Table of density and density of states near the Fermi level for crystals that contain gold

This table gives the density and density of states near the Fermi level of 18 crystals that contain gold. The values are results of calculations with AM05 in SIESTA 5.4.2.

| crystal | density (g/cm³) | DOS within 0.2 eV of the Fermi level (states/eV per atom) |
|---|---|---|
| Li2AuBi (F-43m) | 9.11 | 0.121 |
| AlAu2 (I4/mmm) | 14.34 | 0.230 |
| NaAu2 (P6/mmm) | 12.25 | 0.239 |
| LiAu (CsCl type) | 11.77 | 0.252 |
| Li2AuGe (F-43m) | 8.00 | 0.253 |
| LaAl3Au (I4mm) | 6.76 | 0.257 |
| Li2Au (I4/mcm) | 6.68 | 0.291 |
| SrAu5 (P6/mmm) | 14.09 | 0.326 |
| Hf2Au (I4/mmm) | 15.61 | 0.358 |
| NiAuSn2 (P-6m2) | 10.49 | 0.397 |
| YInAu2 (Heusler) | 12.20 | 0.404 |
| Al2Au2C3 (R3m) | 8.65 | 0.418 |
| LuAu (CsCl type) | 14.69 | 0.479 |
| SrAu4TeC (R3m) | 11.54 | 0.536 |
| AuSbAsI (R3m) | 7.93 | 0.592 |
| AuSbAsBr (R3m) | 7.92 | 0.639 |
| AuSbAsCl (R3m) | 7.48 | 0.664 |
| NiAu (R-3m) | 15.28 | 1.236 |

No clear connection between the density of states near the Fermi level and the density can be seen here.